### Table of effective hole mass and band gap for crystals that contain silicon

The effective hole mass and band gap shown here for 7 crystals that contain silicon come from MS2 calculations run in GPAW.

```
crystal,hole mass (mₑ),band gap (eV)
SiSn (wurtzite),0.16,0.641
SiGe (wurtzite),0.22,0.827
SiO2 (P4_12_12),1.97,6.039
TiSiO4 (Cmmm),1.75,1.502
BeSiAs2 (I-42d),0.26,1.417
ZnSiAs2 (I-42d),0.20,1.376
SiC (wurtzite),0.69,2.607
```

The largest band gap in the table belongs to SiO2, at 6.039 eV, and the smallest band gap belongs to SiSn, at 0.641 eV. The band gap and the effective hole mass mostly move together, so a larger band gap usually means a larger effective hole mass. ZnSiAs2 doesn't follow this tendency: its band gap is larger than that of SiGe (1.376 eV against 0.827 eV), yet its effective hole mass is smaller (0.20 mₑ against 0.22 mₑ).